## Surface energy and band gap for a set of films that contain antimony

The data cover 15 films that contain antimony. For each one the table gives the surface energy and band gap. We calculated them with r2SCAN, using the unnamed plane-wave code.

| crystal | crystal structure | film | surface energy (J/m²) | band gap (eV) |
|---|---|---|---|---|
| RbSbF6(11-20) | R-3 | 7.7 Å | 0.130 | 6.426 |
| KNa2SbS4(001) | I-42m | 7.8 Å | 0.217 | 2.879 |
| AlInSbN(11-20) | P3m1 | 3.9 Å | 0.197 | 1.871 |
| Sr2GaSbO6(100) | I4/m | 11.0 Å | 1.391 | 1.587 |
| Al2Ga3SbP4(11-20) | R3m | 7.9 Å | 0.748 | 1.228 |
| Al3In3SbAs3P2(10-10) | P31m | 6.2 Å | 0.668 | 1.208 |
| GaSb(11-20) | wurtzite | 12.8 Å | 0.487 | 0.935 |
| Al2Ga3InSb6(010) | Cm | 6.6 Å | 0.612 | 0.272 |
| PtSbAs(001) | P2_13 | 12.4 Å | 0.999 | 0.155 |
| Cs3K2AgSb2(10-10) | R-3m | 8.9 Å | 0.375 | 0.000 |
| Zr2Sb(100) | I4/mmm | 4.1 Å | 1.565 | 0.000 |
| NbRuSb(110) | half-Heusler | 6.6 Å | 1.993 | 0.000 |
| NiSb2(010) | Pnnm | 12.5 Å | 0.846 | 0.000 |
| Ca3Ag3SbAs2(10-10) | P-62m | 12.5 Å | 0.956 | 0.000 |
| Ti5AlSb2(101) | I4/mcm | 6.9 Å | 1.705 | 0.000 |

NbRuSb(110) has the highest surface energy in the table, 1.993 J/m². RbSbF6(11-20) has the lowest surface energy, 0.130 J/m². In most cases, the band gap is smaller where the surface energy is higher. This is a tendency, not a rule. Compare Sr2GaSbO6(100) and Cs3K2AgSb2(10-10). Sr2GaSbO6(100) has the higher surface energy, 1.391 J/m² against 0.375 J/m². But its band gap is larger, 1.587 eV against 0.000 eV.